Calculated maximum shift of a host atom and outward shift of the neighbours of point defects in crystals that contain bismuth

Here is what I got for 17 point defects in crystals that contain bismuth. The table lists their maximum shift of a host atom and outward shift of the neighbours, all calculated with PBEsol in GPAW 26.7.0.

| crystal | crystal structure | defect | max. shift of a host atom (Å) | mean outward shift of neighbours (Å) |
|---|---|---|---|---|
| Cs2AgBiF6 | Fm-3m | Ag-on-Cs antisite, cell of 30 atoms | 0.92 | 0.02 |
| MnBi2Te4 | – | Mn-on-Bi antisite, sheet, cell of 28 atoms | 0.41 | -0.26 |
| Na3Bi | P6_3/mmc | Na vacancy (9-fold site), cell of 23 atoms | 0.34 | -0.21 |
| SrBi2Te4 | – | Te vacancy (6-fold site), sheet, cell of 27 atoms | 0.34 | -0.11 |
| SnBiSbS4 | – | Sb vacancy, sheet, cell of 27 atoms | 0.34 | 0.17 |
| LuNiBi | half-Heusler | Lu-on-Ni antisite, cell of 24 atoms | 0.34 | 0.20 |
| GeBi2Te4 | – | Bi vacancy (site 2 of 2), sheet, cell of 27 atoms | 0.31 | -0.16 |
| ScGeBiTe4 | – | Ge-on-Te antisite (next to 3 Bi and 3 Ge), sheet, cell of 28 atoms | 0.29 | -0.22 |
| Bi3SbSe6 | – | Se vacancy (site 3 of 6), sheet, cell of 19 atoms | 0.26 | -0.12 |
| BiAs | R3m | As vacancy, cell of 31 atoms | 0.23 | -0.23 |
| BiSb3Te5Se | – | Te vacancy (site 2 of 5), sheet, cell of 19 atoms | 0.21 | -0.07 |
| GeBiTe2 | R-3m | Bi vacancy, cell of 27 atoms | 0.21 | -0.07 |
| Bi3SbTe4SeS | – | Sb-on-Bi antisite (next to 1 Se and 5 Te), sheet, cell of 20 atoms | 0.08 | -0.05 |
| Zr2GaBiTe2 | P-4m2 | Ga-on-Te antisite, cell of 24 atoms | 0.08 | -0.02 |
| Y2NiPdBi2 | R3m | Ni-on-Pd antisite, cell of 24 atoms | 0.06 | -0.05 |
| TlBiSe2 | R-3m | Tl vacancy, +1.2% biaxial strain in the (0001) plane, cell of 27 atoms | 0.06 | 0.02 |
| PbBi2Te4 | – | Bi-on-Pb antisite, sheet, cell of 28 atoms | 0.04 | -0.04 |

The Lu-on-Ni antisite in LuNiBi has the largest outward shift of the neighbours in the table at 0.20 Å, and the Mn-on-Bi antisite in MnBi2Te4 has the smallest outward shift of the neighbours at -0.26 Å. As far as I can tell, the outward shift of the neighbours doesn't follow the maximum shift of a host atom here, in either direction.